## The defect formation energy and maximum shift of a host atom of lithium interstitials

The table lists the defect formation energy and maximum shift of a host atom of 10 lithium interstitials. The values were calculated with SevenNet-l3i5 in SevenNet 0.13.0.

```json
[
  {"crystal": "Si2GeSn", "crystal structure": "P-4m2", "defect": "Li interstitial, cell of 33 atoms", "defect formation energy (eV)": -0.2, "max. shift of a host atom (Å)": 0.06},
  {"crystal": "Si7Ge", "crystal structure": "P-43m", "defect": "Li interstitial, cell of 33 atoms", "defect formation energy (eV)": 0.0, "max. shift of a host atom (Å)": 0.07},
  {"crystal": "MgTe", "crystal structure": "wurtzite", "defect": "Li interstitial, cell of 37 atoms", "defect formation energy (eV)": -0.5, "max. shift of a host atom (Å)": 0.14},
  {"crystal": "Si5SnC6", "crystal structure": "P3m1", "defect": "Li interstitial, cell of 49 atoms", "defect formation energy (eV)": 1.3, "max. shift of a host atom (Å)": 0.16},
  {"crystal": "SrF2", "crystal structure": "fluorite", "defect": "Li interstitial, cell of 25 atoms", "defect formation energy (eV)": 1.6, "max. shift of a host atom (Å)": 0.18},
  {"crystal": "MgZnO2", "crystal structure": "P3m1", "defect": "Li interstitial, +1.5% biaxial strain in the (0001) plane, cell of 37 atoms", "defect formation energy (eV)": 0.1, "max. shift of a host atom (Å)": 0.18},
  {"crystal": "MgO", "crystal structure": "R-3m", "defect": "Li interstitial, −2.4% biaxial strain in the (111) plane, cell of 33 atoms", "defect formation energy (eV)": 4.4, "max. shift of a host atom (Å)": 0.23},
  {"crystal": "Al3GaO6", "crystal structure": "R3", "defect": "Li interstitial, cell of 41 atoms", "defect formation energy (eV)": 0.5, "max. shift of a host atom (Å)": 0.24},
  {"crystal": "Sc5InN6", "crystal structure": "P-3m1", "defect": "Li interstitial, cell of 37 atoms", "defect formation energy (eV)": 2.0, "max. shift of a host atom (Å)": 0.26},
  {"crystal": "Li", "crystal structure": "hcp", "defect": "Li interstitial, cell of 49 atoms", "defect formation energy (eV)": 0.6, "max. shift of a host atom (Å)": 0.49}
]
```

The table shows a tendency. The higher the defect formation energy, the larger the maximum shift of a host atom, in most cases. The Li interstitial in MgO goes against this tendency when set beside the Li interstitial in Li. Its defect formation energy is higher (4.4 eV against 0.6 eV). Its maximum shift of a host atom is smaller (0.23 Å against 0.49 Å). The defect formation energy of the Li interstitial in SrF2, 1.6 eV, is higher than the 0.5 eV of the Li interstitial in Al3GaO6. Even so, the maximum shift of a host atom of the Li interstitial in SrF2 is smaller, at 0.18 Å compared with 0.24 Å for the Li interstitial in Al3GaO6. This is also an exception. Averaged over the 3 crystals that contain silicon, the maximum shift of a host atom is 0.10 Å. Averaged over the others, it is 0.25 Å. The maximum shift of a host atom of the Li interstitial in Li is 0.49 Å. This is the largest value in the table. The maximum shift of a host atom of the Li interstitial in Si2GeSn is the smallest, at 0.06 Å. Only neutral defects are considered. The pure elements serve as the source and sink of the exchanged atoms.